# Maximum zone-centre phonon frequency without LO shift and Young's modulus, computed for crystals of three elements

This table contains 9 crystals of three elements with their maximum zone-centre phonon frequency without LO shift and Young's modulus, calculated with SevenNet-0 in SevenNet. Unlike the other columns, mean atomic mass does not come from the calculations but from the formula.

\begin{tabular}{lrrr}
\hline
crystal & max. phonon at Γ, no LO shift (cm⁻¹) & Young's modulus (GPa) & mean atomic mass (u) \\
\hline
TiRuO4 (P-42\_1m) & 703.94 & 186.3 & 35.5 \\
TiMoN2 (Pmm2) & 522.98 & 325.1 & 43.0 \\
TaNb3C4 (Pm-3m) & 488.71 & 354.5 & 63.5 \\
BaTiO3 (cubic perovskite) & 435.94 & 244.7 & 46.6 \\
Fe2CoPd (P-6m2) & 260.35 & 97.3 & 69.3 \\
Mn2PdPt (Pmmm) & 216.24 & 107.4 & 102.8 \\
GaIn2Sb3 (Imm2) & 169.94 & 35.1 & 110.8 \\
NbWMo2 (Heusler) & 154.10 & 115.7 & 117.2 \\
TaW2Mo (F-43m) & 133.05 & 118.9 & 161.1 \\
\hline
\end{tabular}

Maximum zone-centre phonon frequency without LO shift: maximum 703.94 cm⁻¹ for TiRuO4, minimum 133.05 cm⁻¹ for TaW2Mo. The data show a general tendency for mean atomic mass to fall as maximum zone-centre phonon frequency without LO shift rises. The tendency does not hold for TaNb3C4 compared with BaTiO3. Although TaNb3C4 has the higher maximum zone-centre phonon frequency without LO shift (488.71 cm⁻¹, against 435.94 cm⁻¹ for BaTiO3), its mean atomic mass of 63.5 u is higher than the 46.6 u of BaTiO3. The 3 crystals that contain titanium have a mean maximum zone-centre phonon frequency without LO shift of 554.29 cm⁻¹. For the others, the mean is 237.06 cm⁻¹.